I computed the Fermi velocity and density of states near the Fermi level for 9 crystals that contain nickel with LDA, using FLEUR MaX-R8.1, and collect the results in the following table. The structures used here had already been relaxed with PBEsol.

```
crystal             mean Fermi velocity (×10⁵ m/s)  DOS within 0.2 eV of the Fermi level (states/eV per atom)
MnNi2Sb (Heusler)                             4.53                                                       0.56
Ni2TeSe (P-6m2)                               4.46                                                       0.60
FeNiPt (P3m1)                                 3.83                                                       0.91
ZrAlNi2 (Heusler)                             3.54                                                       0.80
CoNi3 (R-3m)                                  2.86                                                       1.26
CoNiIrW (Pmmm)                                2.57                                                       0.72
NbCoNiIr (Pmmm)                               2.41                                                       0.90
Ni3Pt (Cu3Au type)                            2.40                                                       1.79
MnNiPd2 (Pmm2)                                2.18                                                       1.35
```

In most cases, the crystal with the higher Fermi velocity has the lower density of states near the Fermi level. Not every pair follows this. For FeNiPt the Fermi velocity is 3.83 ×10⁵ m/s and for CoNiIrW it is 2.57 ×10⁵ m/s, so FeNiPt has the higher Fermi velocity, yet the density of states near the Fermi level of FeNiPt, 0.91 states/eV per atom, is higher than that of CoNiIrW, 0.72 states/eV per atom.